### Calculated mean nearest-neighbour distances for crystals of space group P-6m2

The values of mean nearest-neighbour distances shown here for 8 crystals of space group P-6m2 were obtained from calculations with rev-vdW-DF2, run in VASP. The mean atomic mass in the table comes from the formula of each crystal rather than from the calculations.

```
crystal     mean nearest-neighbour distance (Å)  mean atomic mass (u)
HfW3Te2Se6                                2.614                121.59
InB3N4                                    1.702                 25.41
Ga2SbCl                                   2.620                 74.16
ReMoSe4                                   2.537                 99.67
WMoBi2I2                                  2.858                158.59
ZnGa2SiO6                                 1.829                 32.89
RuBPN                                     1.864                 39.22
GeSn2C                                    2.501                 80.52
```

On the whole, mean atomic mass and mean nearest-neighbour distance rise together in this table: where the mean atomic mass is higher, the mean nearest-neighbour distance is mostly larger too. The tendency does not hold for ReMoSe4 and Ga2SbCl. Although the mean atomic mass of ReMoSe4 is higher (99.67 u compared with 74.16 u), its mean nearest-neighbour distance of 2.537 Å is smaller than the 2.620 Å of Ga2SbCl. Among these crystals, WMoBi2I2 has the largest mean nearest-neighbour distance, 2.858 Å, and InB3N4 has the smallest, 1.702 Å.